Crystals that contain vanadium and their density of states near the Fermi level and maximum atomic spin moment

We calculated the density of states near the Fermi level and maximum atomic spin moment of 9 crystals that contain vanadium with WC, using FLEUR MaX-R8.1, and the results are listed below. All structures used here were first relaxed with r2SCAN. The mean atomic mass column is not computed by the method. It is fixed by the formula of each crystal.

```json
[
  {"crystal": "VAg3", "structure": "Cu3Au type", "mean atomic mass (u)": 94, "DOS within 0.2 eV of the Fermi level (states/eV per atom)": 0.71, "max. spin moment of an atom (μB)": 2.75},
  {"crystal": "VCu3", "structure": "P6_3/mmc", "mean atomic mass (u)": 60, "DOS within 0.2 eV of the Fermi level (states/eV per atom)": 0.89, "max. spin moment of an atom (μB)": 1.32},
  {"crystal": "Ti3VN4", "structure": "Pm-3m", "mean atomic mass (u)": 31, "DOS within 0.2 eV of the Fermi level (states/eV per atom)": 0.58, "max. spin moment of an atom (μB)": 0.56},
  {"crystal": "VPt", "structure": "CsCl type", "mean atomic mass (u)": 123, "DOS within 0.2 eV of the Fermi level (states/eV per atom)": 1.74, "max. spin moment of an atom (μB)": 1.60},
  {"crystal": "VCo", "structure": "CsCl type", "mean atomic mass (u)": 55, "DOS within 0.2 eV of the Fermi level (states/eV per atom)": 1.04, "max. spin moment of an atom (μB)": 1.23},
  {"crystal": "HfVO4", "structure": "P4/mmm", "mean atomic mass (u)": 49, "DOS within 0.2 eV of the Fermi level (states/eV per atom)": 0.38, "max. spin moment of an atom (μB)": 1.02},
  {"crystal": "VRh", "structure": "CsCl type", "mean atomic mass (u)": 77, "DOS within 0.2 eV of the Fermi level (states/eV per atom)": 1.56, "max. spin moment of an atom (μB)": 1.19},
  {"crystal": "V3Zn", "structure": "Cu3Au type", "mean atomic mass (u)": 55, "DOS within 0.2 eV of the Fermi level (states/eV per atom)": 1.48, "max. spin moment of an atom (μB)": 0.22},
  {"crystal": "VO2", "structure": "P4_2/mnm", "mean atomic mass (u)": 28, "DOS within 0.2 eV of the Fermi level (states/eV per atom)": 0.51, "max. spin moment of an atom (μB)": 0.90}
]
```

The maximum atomic spin moment ranges from 0.22 μB for V3Zn up to 2.75 μB for VAg3. Crystals with a larger maximum atomic spin moment tend to have a higher mean atomic mass as well, though not in every case. Not every pair follows this. For VO2 the maximum atomic spin moment is 0.90 μB and the mean atomic mass is 28 u. For V3Zn they are 0.22 μB and 55 u. So the larger maximum atomic spin moment here comes with the lower mean atomic mass.